The band gap and lattice parameter b of crystals of space group P2_1/m that contain germanium

The values in the table are the band gap and lattice parameter b of 8 crystals of space group P2_1/m that contain germanium, each calculated with r2SCAN in GPAW.

| crystal | band gap (eV) | b (Å) |
|---|---|---|
| PdPtSiGe | 0.0 | 3.6029 |
| Si3Ge | 0.5 | 3.8740 |
| Si2GeN4 | 4.3 | 2.9674 |
| Ge3Sn | 0.0 | 4.1336 |
| Ge3C | 0.0 | 3.7213 |
| SiGe3 | 0.3 | 3.9579 |
| Pd4SiGe3 | 0.0 | 3.5226 |
| SiGe | 0.7 | 3.9347 |

No clear link between the lattice parameter b and the band gap emerged from these values.